Surface energy, mean nearest-neighbour distance, work function and density of states near the Fermi level of films that contain scandium

The table lists the surface energy, mean nearest-neighbour distance, work function and density of states near the Fermi level of 8 films that contain scandium. All values were calculated with PBE in CP2K.

```
crystal        crystal structure    film  surface energy (J/m²)  mean nearest-neighbour distance (Å)  work function (eV)  DOS within 0.2 eV of the Fermi level (states/eV per atom)
YSc2N3(10-10)              P-3m1   5.6 Å                   2.88                                2.033                3.71                                                      0.451
ScZr2C3(001)              I4/mmm   6.9 Å                   1.64                                2.289                4.57                                                      0.487
ScSe(001)              rock salt  10.9 Å                   0.32                                2.710                3.41                                                      0.660
ScCu2PS2(100)             I4/mmm   7.3 Å                   0.67                                2.345                5.85                                                      0.747
ScTaAl2(100)              Pmn2_1   7.6 Å                   1.48                                2.756                3.40                                                      0.833
Sc2ZnPt(110)             Heusler   6.9 Å                   1.22                                2.786                3.76                                                      0.913
ScAg(110)              CsCl type   9.6 Å                   1.14                                2.887                3.55                                                      1.097
Sc3Cd(0001)             P6_3/mmc  10.4 Å                   1.18                                3.124                3.66                                                      1.818
```

No crystal in the table has a density of states near the Fermi level above that of Sc3Cd(0001), which is 1.818 states/eV per atom. No crystal has one below that of YSc2N3(10-10), which is 0.451 states/eV per atom. The mean nearest-neighbour distance and the density of states near the Fermi level tend to rise together. There may be exceptions. Not every pair follows the trend. For ScSe(001), the mean nearest-neighbour distance is 2.710 Å and the density of states near the Fermi level is 0.660 states/eV per atom. For ScCu2PS2(100), they are 2.345 Å and 0.747 states/eV per atom. So ScSe(001) has the larger mean nearest-neighbour distance but the lower density of states near the Fermi level.